Single layers compared by band gap and energy above the bulk

Each row gives the calculated band gap and energy above the bulk of one of 15 single layers (r2SCAN+D3(BJ), VASP).

| crystal | band gap (eV) | energy above the bulk (J/m²) |
|---|---|---|
| IrBr3 | 2.1 | 0.24 |
| TaMoSe2S2 | 0.0 | 0.45 |
| Zn3CdCl8 | 5.1 | 0.21 |
| Cu2TeS | 0.0 | 0.63 |
| ZrPt2Te3Se3 | 0.3 | 0.40 |
| Zr3TiTe8 | 0.0 | 0.33 |
| ZrSnTe4 | 0.0 | 0.31 |
| CuI | 2.6 | 0.29 |
| Mg4I5Br3 | 4.4 | 0.18 |
| TaMo3Se8 | 0.0 | 0.47 |
| Ta5Te2 | 0.0 | 0.66 |
| Cu2Bi2SeSO2 | 0.0 | 2.10 |
| YCI | 0.0 | 0.25 |
| NbBSe | 0.0 | 0.49 |
| VSe2 | 0.0 | 0.46 |

- Broadly, energy above the bulk and band gap run opposite, so a higher energy above the bulk usually means a smaller band gap.
- The trend fails for ZrPt2Te3Se3 against YCI. With the higher energy above the bulk (0.40 J/m² against 0.25 J/m²), ZrPt2Te3Se3 has the larger band gap (0.3 eV against 0.0 eV).
- At the extremes of energy above the bulk stand Cu2Bi2SeSO2 with 2.10 J/m² and Mg4I5Br3 with 0.18 J/m².